Results for sheets that contain selenium: mean nearest-neighbour distance, ionisation energy, band gap and electron affinity

All values in the table were calculated with r2SCAN+D3(BJ) using the unnamed code. They cover the mean nearest-neighbour distance, ionisation energy, band gap and electron affinity of 11 sheets that contain selenium.

```
crystal                        form  mean nearest-neighbour distance (Å)  ionisation energy (eV)  band gap (eV)  electron affinity (eV)
Zr2HfSe6                   4 layers                               2.6731                   5.918          0.742                   5.176
Sn3TeSe8               single layer                               2.7230                   5.747          0.578                   5.170
Hf2SeS3                    2 layers                               2.5597                   6.341          1.233                   5.108
Hf3SeS5                    2 layers                               2.5485                   6.391          1.331                   5.059
BiSbTeSe2   turned 180°, Se over Se                               2.8955                   5.697          1.037                   4.660
Bi2Se3                     2 layers                               2.7533                   5.505          1.279                   4.226
Nb2SeS3Br4                 2 layers                               2.4264                   5.771          1.555                   4.216
GaIn2Se3                   2 layers                               2.5121                   5.833          1.647                   4.187
MoSeS                  single layer                               2.4399                   5.803          1.679                   4.124
AgBiP2Se6                  4 layers                               2.3266                   5.733          1.714                   4.019
As2Se3                     2 layers                               2.4001                   5.610          1.838                   3.772
```

Where the band gap is larger, the mean nearest-neighbour distance is usually smaller. Compare BiSbTeSe2 and Sn3TeSe8: band gap 1.037 eV and 0.578 eV, mean nearest-neighbour distance 2.8955 Å and 2.7230 Å. Despite the larger band gap, BiSbTeSe2 has the larger mean nearest-neighbour distance. A further exception: Bi2Se3 has the larger band gap (1.279 eV against 0.742 eV for Zr2HfSe6), yet its mean nearest-neighbour distance is larger (2.7533 Å against 2.6731 Å). The largest mean nearest-neighbour distance belongs to BiSbTeSe2 and the smallest mean nearest-neighbour distance to AgBiP2Se6.